Below are the distance to the site's neighbours and change in volume per atom of 8 bromine-doped crystals. All values were calculated with CHGNet 0.3.0+D3(BJ) in the chgnet package.

```
crystal	crystal structure	defect	mean distance to neighbours (Å)	change in volume (%)
Sn4Se5S3	Cm	Br-doped, cell of 24 atoms	2.890	2.29
Al2SeS	P-6m2	Br-doped, cell of 32 atoms	2.541	0.27
BaClF	P4/nmm	Br-doped, cell of 24 atoms	3.365	1.14
ZrHfSe2S2	P3m1	Br-doped, cell of 24 atoms	2.764	0.41
LiI	wurtzite	Br-doped, cell of 36 atoms	2.488	-1.27
HfSnSe4	P-3m1	Br-doped, cell of 24 atoms	2.919	1.21
AlS	P6_3mc	Br-doped, cell of 48 atoms	2.499	0.39
Hg6TeSe3S2	P3m1	Br-doped, cell of 48 atoms	2.881	0.76
```

Br-doped Sn4Se5S3 had the largest change in volume per atom, 2.29 %, and Br-doped LiI the smallest, −1.27 %. Where the change in volume per atom was larger, the distance to the site's neighbours was usually larger too. Br-doped Sn4Se5S3 and Br-doped BaClF went against this. Br-doped Sn4Se5S3 had the larger change in volume per atom, 2.29 % against 1.14 %, but its distance to the site's neighbours, 2.890 Å, was smaller than the 3.365 Å of Br-doped BaClF. Across the table, the 5 crystals that contain selenium had a mean change in volume per atom of 0.99 %, and the others one of 0.09 %.